### Crystals of space group I-42d: band gap, mean nearest-neighbour distance and lattice parameter c

Here are 8 crystals of space group I-42d with their band gap, mean nearest-neighbour distance and lattice parameter c. These values come from PW91 calculations run in SIESTA 5.4.2. Keep in mind that the mean atomic mass comes from the formula, not from the calculations.

| crystal | band gap (eV) | mean nearest-neighbour distance (Å) | c (Å) | mean atomic mass (u) |
|---|---|---|---|---|
| GaAgTe2 | 0.2 | 2.725 | 12.38 | 108 |
| AlAgTe2 | 1.1 | 2.708 | 12.24 | 98 |
| AlCuTe2 | 1.1 | 2.636 | 12.17 | 86 |
| MgSiAs2 | 1.3 | 2.464 | 10.89 | 51 |
| AlCuS2 | 1.9 | 2.304 | 10.61 | 39 |
| AlAgS2 | 2.0 | 2.364 | 10.48 | 50 |
| MgSiP2 | 1.4 | 2.354 | 10.32 | 29 |
| MgSiN2 | 3.5 | 1.858 | 8.04 | 20 |

There is a general tendency for the mean atomic mass to be higher when the mean nearest-neighbour distance is larger, but it is a tendency, not a strict rule. For MgSiP2 and AlCuS2, the mean nearest-neighbour distance is 2.354 Å and 2.304 Å, and the mean atomic mass is 29 u and 39 u. Here the crystal with the larger mean nearest-neighbour distance has the lower mean atomic mass, against the tendency. Take MgSiN2 1.858 Å, MgSiP2 2.354 Å, MgSiAs2 2.464 Å. Only one element changes, moving down the periodic table, and the mean nearest-neighbour distance goes up at each step. If you sort by mean nearest-neighbour distance, GaAgTe2 comes out on top with 2.725 Å and MgSiN2 at the bottom with 1.858 Å.